Below are 11 crystals that contain caesium. The columns give their minimum direct gaps. These values come from PBEsol+D3(BJ) calculations in GPAW 26.7.0. The crystal structures were relaxed beforehand with PBE. The mean atomic mass is not a calculated result. It follows from the formula.

```
crystal           structure  mean atomic mass (u)  minimum direct gap (eV)
CsKAu2               P4/mmm                 141.5                    1.360
CsPbBr3    cubic perovskite                 116.0                    1.632
CsRbAu2              P4/mmm                 153.1                    1.670
CsRbAu6S4                Cm                 127.4                    1.498
CsCaBr3    cubic perovskite                  82.5                    4.476
Cs2HF                  R-3m                  71.5                    3.307
Cs2S3                Cmc2_1                  72.4                    1.326
CsI3                   Pnma                 128.4                    1.915
Cs2GePbI6            P4/mmm                 130.7                    0.798
Cs6I4O                 R-3c                 120.1                    1.852
CsSnBr3    cubic perovskite                  98.3                    0.580
```

The minimum direct gap ranges from 0.580 eV to 4.476 eV. The low end is CsSnBr3. The high end is CsCaBr3. Knowing the minimum direct gap does not help to predict the mean atomic mass for these crystals.